## Data brief: energy of the first bright exciton, refractive index at 589 nm with excitons and exciton binding energy of crystals that contain tin

The table lists the energy of the first bright exciton, refractive index at 589 nm with excitons and exciton binding energy of 9 crystals that contain tin, calculated with HSE06+BSE in VASP 6.6.1. Structures come from an earlier relaxation with HSE06.

| crystal | structure | first bright exciton (eV) | refractive index at 589 nm, with excitons | binding energy of the lowest direct exciton (eV) |
|---|---|---|---|---|
| Si5SnN8 | Pm | 4.13 | 2.096 | 0.682 |
| TiSnO4 | I-4m2 | 3.58 | 2.308 | 0.784 |
| TiZn2SnO6 | R3 | 4.07 | 2.215 | 0.810 |
| SnO2 | P6_222 | 2.92 | 1.892 | 0.984 |
| SnO2 | I-42d | 3.04 | 1.859 | 1.136 |
| Zr2TiSnO8 | C222 | 4.09 | 2.112 | 1.163 |
| SnSiO4 | P321 | 2.78 | 1.678 | 1.328 |
| SnSiO4 | I-4 | 4.02 | 1.643 | 1.695 |
| BaSnF6 | R-3m | 6.03 | 1.581 | 2.152 |

Values of exciton binding energy range from 0.682 eV for Si5SnN8 to 2.152 eV for BaSnF6. On the whole, the exciton binding energy falls as the refractive index at 589 nm with excitons rises.

Compare TiZn2SnO6 with Si5SnN8: the refractive index at 589 nm with excitons is 2.215 against 2.096, so higher for TiZn2SnO6, while the exciton binding energy of TiZn2SnO6 is larger, 0.810 eV against 0.682 eV. Splitting the table, the 3 crystals that contain titanium give a mean exciton binding energy of 0.919 eV, and the rest give 1.330 eV.